This table gives the defect formation energy and maximum shift of a host atom of 9 point defects in crystals that contain tellurium. The values are results of calculations with PET-MAD-S 1.6 in UPET.

| crystal | crystal structure | defect | defect formation energy (eV) | max. shift of a host atom (Å) |
|---|---|---|---|---|
| Mg8TeSe3S4 | P3m1 | Te interstitial, cell of 49 atoms | 1.926 | 1.831 |
| ZnHg2Te3 | C2 | Zn-on-Te antisite (4-fold site), −2% biaxial strain in the (100) plane, cell of 24 atoms | 1.364 | 0.347 |
| ZrSnTe | P4/nmm | Zr interstitial, cell of 25 atoms | 3.497 | 0.343 |
| GaIn2Te3 | P-3m1 | In interstitial, cell of 25 atoms | 1.260 | 3.203 |
| SnPb4TeSe4 | R3m | Te-on-Se antisite (site 3 of 4), cell of 30 atoms | 0.425 | 0.112 |
| CdTe | zinc blende | Te vacancy, cell of 31 atoms | 2.903 | 0.914 |
| Mg5TeS4 | R-3m | Cu interstitial, cell of 31 atoms | 1.467 | 0.168 |
| GeSn2Te2Se | P3m1 | Se interstitial, cell of 25 atoms | 1.139 | 0.931 |
| RbBiTe2 | P6_3/mmc | Rb interstitial, cell of 33 atoms | 0.218 | 1.164 |

Of all entries, the In interstitial in GaIn2Te3 has the largest maximum shift of a host atom (3.203 Å). At the other end stands the Te-on-Se antisite in SnPb4TeSe4, with 0.112 Å. Here the maximum shift of a host atom does not follow the defect formation energy in any clear way.

Each defect is neutral. Its energy is stated for atoms exchanged with the pure elements.